The electron affinity and minimum direct gap shown for the following 8 films with (001) faces were obtained by calculation, with LDA as the method and VASP as the code.

```
crystal,crystal structure,film,electron affinity (eV),minimum direct gap (eV)
LiF(001),rock salt,13.7 Å,0.859,7.237
RbF(001),rock salt,10.9 Å,0.910,5.243
MgO(001),–,"8 Å, O at the surface",1.792,3.724
BaSrSnO4(001),–,"13 Å, Sr at the surface",2.115,2.807
Si(001),diamond,"4.1 Å, H-capped",3.679,2.357
InAuCl2(001),–,"9 Å, Au at the surface",4.081,2.835
Ti3S2O4(001),–,"9 Å, S at the surface",5.757,0.507
AgTcO4(001),I4_1/a,11.1 Å,6.058,1.169
```

- Of all entries, Ti3S2O4(001) shows the smallest minimum direct gap, 0.507 eV, while LiF(001) shows the largest, 7.237 eV.
- On the whole, the minimum direct gap and the electron affinity move in opposite directions: a larger minimum direct gap mostly goes with a smaller electron affinity.
- Compare InAuCl2(001) with BaSrSnO4(001): the minimum direct gap is 2.835 eV for InAuCl2(001) and 2.807 eV for BaSrSnO4(001), so InAuCl2(001) has the larger minimum direct gap. Its electron affinity, however, is larger, 4.081 eV against 2.115 eV.
- The 4 crystals that contain oxygen have a mean minimum direct gap of 2.052 eV, while the others have a mean of 4.418 eV.